### Sulfur-doped crystals that contain nitrogen: calculated maximum gap near the Fermi level and change in volume per atom

I calculated maximum gap near the Fermi level and change in volume per atom for 14 sulfur-doped crystals that contain nitrogen with PBE, using the unnamed code. The results are collected in the table below.

| crystal | crystal structure | defect | max. gap near the Fermi level (eV) | change in volume (%) |
|---|---|---|---|---|
| HfGe5N8 | Pm | S-doped, cell of 28 atoms | 0.86 | 5.5 |
| Si2GeN4 | Imma | S-doped, cell of 28 atoms | 1.04 | 5.3 |
| Si5GeN8 | Pm | S-doped, cell of 28 atoms | 2.15 | 5.0 |
| Sc5InN6 | P2/m | S-doped, cell of 24 atoms | 0.60 | 4.3 |
| Al2InN3 | Cmc2_1 | S-doped, cell of 36 atoms | 1.97 | 4.2 |
| Sc4In3N7 | C2/m | S-doped, cell of 28 atoms | 1.33 | 4.0 |
| Mg2SiSnN4 | I-4 | S-doped, cell of 40 atoms | 1.80 | 3.9 |
| YSc2InN4 | I-4m2 | S-doped, cell of 32 atoms | 0.66 | 3.5 |
| Si3N4 | P31c | S-doped, cell of 28 atoms | 2.36 | 3.4 |
| YSc4InN6 | C2 | S-doped, cell of 36 atoms | 0.82 | 2.9 |
| YSc3InN5 | R3m | S-doped, cell of 40 atoms | 0.50 | 2.3 |
| Si2N2O | Cmc2_1 | S-doped, cell of 40 atoms | 2.88 | 2.1 |
| BaSrCa2N2Cl2 | R3m | S-doped, cell of 32 atoms | 1.85 | -0.3 |
| Ba3SrH6Se12N2 | P-6 | S-doped, cell of 24 atoms | 0.73 | -0.7 |

Comparing the change in volume per atom with the maximum gap near the Fermi level, I find no consistent pattern.